### Table of calculated band gap, electron affinity, ionisation energy and surface energy for films that contain silicon

Calculations with VASP at the LDA level yielded the band gap, electron affinity, ionisation energy and surface energy reported below for 12 films that contain silicon.

| crystal | crystal structure | film | band gap (eV) | electron affinity (eV) | ionisation energy (eV) | surface energy (J/m²) |
|---|---|---|---|---|---|---|
| ZnSiN2(11-20) | R3m | 7.6 Å | 1.2 | 4.51 | 5.7 | 1.49 |
| MgSiO3(10-11) | R-3 | 15.6 Å | 3.5 | 2.37 | 5.8 | 2.09 |
| SiGeSnN4(010) | P2_1/m | 6.2 Å | 0.7 | 5.47 | 6.2 | 2.10 |
| Si3N4(0001) | P6_3/m | 5.8 Å | 2.3 | 4.13 | 6.4 | 3.03 |
| Si2N2O(010) | Cmc2_1 | 8.2 Å | 3.0 | 3.80 | 6.8 | 2.36 |
| SiGeN2O(100) | P2_1 | 9.5 Å | 3.0 | 4.00 | 7.0 | 1.94 |
| SiGeO4(100) | Pmn2_1 | 8.3 Å | 1.3 | 5.83 | 7.1 | 2.57 |
| SnSiO4(010) | Cmmm | 9.6 Å | 1.4 | 5.86 | 7.3 | 1.58 |
| Sc2Si2O7(110) | C2/m | 5.0 Å | 3.7 | 3.63 | 7.3 | 1.25 |
| TiSiO4(010) | Cmmm | 15.6 Å | 0.8 | 7.02 | 7.8 | 1.41 |
| ZrSiO4(110) | I4_1/amd | 7.0 Å | 4.2 | 3.85 | 8.1 | 1.53 |
| SiO2(010) | Cc | 4.3 Å | 5.4 | 3.16 | 8.6 | 0.67 |

- In general, a larger electron affinity goes along with a smaller band gap in this set.
- This trend does not hold for every pair, however. Of SnSiO4(010) and ZnSiN2(11-20), SnSiO4(010) has the larger electron affinity (5.86 eV against 4.51 eV), yet its band gap (1.4 eV) is larger than that of ZnSiN2(11-20) (1.2 eV).
- The largest electron affinity in the table is found for TiSiO4(010), at 7.02 eV, and the smallest for MgSiO3(10-11), at 2.37 eV.